## Crystals of three elements: calculated longitudinal speed of sound, maximum zone-centre phonon frequency without LO shift and elastic constant C11

Calculations with r2SCAN in the unnamed code supply the longitudinal speed of sound, maximum zone-centre phonon frequency without LO shift and elastic constant C11 of the 11 crystals of three elements gathered in the following table.

| crystal | structure | longitudinal speed of sound (km/s) | max. phonon at Γ, no LO shift (cm⁻¹) | C11 (GPa) |
|---|---|---|---|---|
| Al3GaO6 | R3 | 9.766 | 743.61 | 476.0 |
| Al2CoRu | Heusler | 7.255 | 360.73 | 364.0 |
| NbCo6Mo | P-6m2 | 6.858 | 307.08 | 471.7 |
| ZrCdO3 | R3c | 6.514 | 749.65 | 304.3 |
| TaNb2Ru3 | P4/mmm | 5.327 | 213.90 | 366.0 |
| TiAl2Pt | P3m1 | 5.207 | 348.55 | 200.9 |
| TiAlAg2 | P4/mmm | 4.965 | 241.11 | 166.9 |
| GaNiCu | P3m1 | 4.891 | 257.81 | 196.8 |
| Al2BiAs | P-4m2 | 4.471 | 349.75 | 110.8 |
| AlGaAu | half-Heusler | 4.111 | 230.53 | 134.4 |
| Cd4TeSe3 | P3m1 | 3.476 | 193.37 | 68.3 |

A higher longitudinal speed of sound is, for the most part, accompanied by a higher elastic constant C11. For Al2CoRu, the longitudinal speed of sound of 7.255 km/s exceeds the 6.858 km/s of NbCo6Mo, yet its elastic constant C11 is lower, 364.0 GPa against 471.7 GPa, contrary to the trend. Across the table, the elastic constant C11 is highest for Al3GaO6 (476.0 GPa) and lowest for Cd4TeSe3 (68.3 GPa).